For 11 crystals of space group Fd-3m, we calculated the minimum direct gaps using HSE06@PBE as implemented in GPAW 26.7.0, and the results are collected here. We used structures previously relaxed at the PBEsol level. Unlike the other columns, the mean atomic mass follows from the composition.

| crystal | minimum direct gap (eV) | mean atomic mass (u) |
|---|---|---|
| La2Pt2O7 | 2.877 | 70.9 |
| SnO2 | 3.507 | 50.2 |
| CsAlSe2 | 1.492 | 79.5 |
| KAlO2 | 4.614 | 24.5 |
| Sn2Sb2O7 | 3.379 | 53.9 |
| AlTlO2 | 3.806 | 65.8 |
| SnS2 | 2.093 | 60.9 |
| Ca2Nb2O7 | 3.704 | 34.4 |
| Hf2Sb2O7 | 3.289 | 64.8 |
| Ge3N4 | 3.371 | 39.1 |
| RbGaO2 | 4.297 | 46.8 |

KAlO2 shows the largest minimum direct gap in the table, at 4.614 eV, while CsAlSe2 shows the smallest, at 1.492 eV. As a general tendency, the minimum direct gap is smaller in crystals whose mean atomic mass is higher.

The trend does not hold for AlTlO2 and Ge3N4. Although AlTlO2 has the higher mean atomic mass (65.8 u versus 39.1 u), its minimum direct gap of 3.806 eV is larger than the 3.371 eV of Ge3N4. We see the same departure for RbGaO2 compared with Ca2Nb2O7. The mean atomic mass is higher for RbGaO2 (46.8 u against 34.4 u), yet the minimum direct gap is larger for RbGaO2 (4.297 eV against 3.704 eV). The 8 crystals that contain oxygen have a mean minimum direct gap of 3.684 eV, compared with 2.319 eV for the rest.